For 12 point defects in crystals that contain gallium, the table gives the maximum gap near the Fermi level and change in volume per atom that LDA calculations in CP2K yield.

```
crystal     crystal structure                      defect  max. gap near the Fermi level (eV)  change in volume (%)
GaP               zinc blende                    12.5% Bi                                 0.4                   6.0
AlGa5As2P4               P3m1  Pb-doped, cell of 36 atoms                                 0.3                   1.9
GaAl3N4                    Pm  Sc-doped, cell of 32 atoms                                 3.7                   2.1
Ga2AsP                  P-4m2                      25% Se                                 0.5                   1.5
Ga4As3P                   R3m                      25% Zn                                 0.3                  −1.1
ZnGa2O4                spinel  Co-doped, cell of 28 atoms                                 1.3                  −1.4
GaBAs2                    R3m  Sn-doped, cell of 28 atoms                                 0.2                   1.7
Ga3In2P5                 Imm2  As-doped, cell of 30 atoms                                 0.9                   0.8
AlGaO3                     Cm                    16.7% Sn                                 2.6                   4.0
Ga2In3P5                I-4m2                      10% Te                                 0.6                   4.5
AlGaInP3                 P3m1  Si-doped, cell of 36 atoms                                 0.9                  −0.3
Al2Ga2AsP3               Amm2                    12.5% Cd                                 1.1                   1.1
```

Across the table, the maximum gap near the Fermi level and the change in volume per atom vary without any evident connection. Of all entries, Sc-doped GaAl3N4 has the largest maximum gap near the Fermi level, at 3.7 eV, and Sn-doped GaBAs2 the smallest maximum gap near the Fermi level, at 0.2 eV.